## Density and mean nearest-neighbour distance in crystals of space group Cm

For 10 crystals of space group Cm, density and mean nearest-neighbour distance were calculated with PET-OMat-S+D3(BJ), using UPET 0.3.1. The table gives the results. Mean atomic masses come from the formulas, not from the calculations.

| crystal | mean atomic mass (u) | density (g/cm³) | mean nearest-neighbour distance (Å) |
|---|---|---|---|
| AlGaIn4As3P3 | 72.8 | 4.82 | 2.48 |
| WMo2Se3S3 | 78.8 | 7.00 | 2.44 |
| Ga2In4Se3S3 | 77.7 | 5.28 | 2.55 |
| ScAl2GaIn2N6 | 40.2 | 5.19 | 1.97 |
| Cd5PbTeSe3S2 | 99.8 | 5.54 | 2.62 |
| BiSb3Te5Se | 129.1 | 6.86 | 2.98 |
| Al3Ga2InAs6 | 65.4 | 4.58 | 2.47 |
| Ga6As5P | 68.7 | 5.08 | 2.42 |
| InBi2SbS6 | 84.7 | 5.94 | 2.58 |
| Al6Ga2P7N | 33.3 | 2.95 | 2.22 |

Sorting by density brings out a trend. A higher density generally means a higher mean atomic mass. The tendency does not always hold. For WMo2Se3S3, the density is higher than for Cd5PbTeSe3S2 (7.00 g/cm³ against 5.54 g/cm³), and still its mean atomic mass is lower (78.8 u against 99.8 u). The heavier atoms of Cd5PbTeSe3S2 would raise its density, but they take up more room: 29.917 Å³ per atom, versus 18.688 Å³ for WMo2Se3S3. Since density is mean atomic mass over volume per atom, this is what makes Cd5PbTeSe3S2 the less dense crystal. The density ranges from 2.95 g/cm³ for Al6Ga2P7N to 7.00 g/cm³ for WMo2Se3S3. Mean density: 4.65 g/cm³ for the 6 crystals that contain gallium, 6.33 g/cm³ for the others.